# Computed density and mean nearest-neighbour distance: crystals of three elements

PET-OMat-S calculations in UPET give the density and mean nearest-neighbour distance shown below for 12 crystals of three elements. Mean atomic masses come directly from the formulas, not from the calculations.

```
crystal       structure  density (g/cm³)  mean atomic mass (u)  mean nearest-neighbour distance (Å)
TiPtSn     half-Heusler             9.93                   121                                 2.70
LiCrTe2           P-3m1             5.59                    79                                 2.81
LiTaF3         P6_3/mmc             4.51                    49                                 1.89
CrFe3O6              R3             4.98                    32                                 1.99
GeSnPb6           P-42m             7.46                   179                                 2.89
IrMoO5             Amm2             6.53                    53                                 1.90
Co4Ni5Cu3          Pmm2             9.01                    60                                 2.48
MgAlIr2         Heusler            12.69                   109                                 2.65
Al4Ni5Cu7         P-43m             7.41                    53                                 2.47
Nb6MoN7            R-3m             8.15                    54                                 2.20
Nb4C3N             Pmm2             7.55                    53                                 2.26
NaSb3O9          P6/mmm             4.59                    41                                 2.03
```

Broadly, a crystal with a higher mean atomic mass also has a higher density. One case against the tendency is LiCrTe2 versus Nb4C3N: mean atomic mass 79 u against 53 u, but density 5.59 g/cm³ against 7.55 g/cm³, so the density of LiCrTe2 is lower. Although the atoms of LiCrTe2 are heavier, LiCrTe2 is the less dense of the two. Its volume per atom, 23.319 Å³, exceeds that of Nb4C3N, 11.598 Å³, and this accounts for the difference. Of all entries, MgAlIr2 has the highest density, at 12.69 g/cm³, and LiTaF3 the lowest, at 4.51 g/cm³.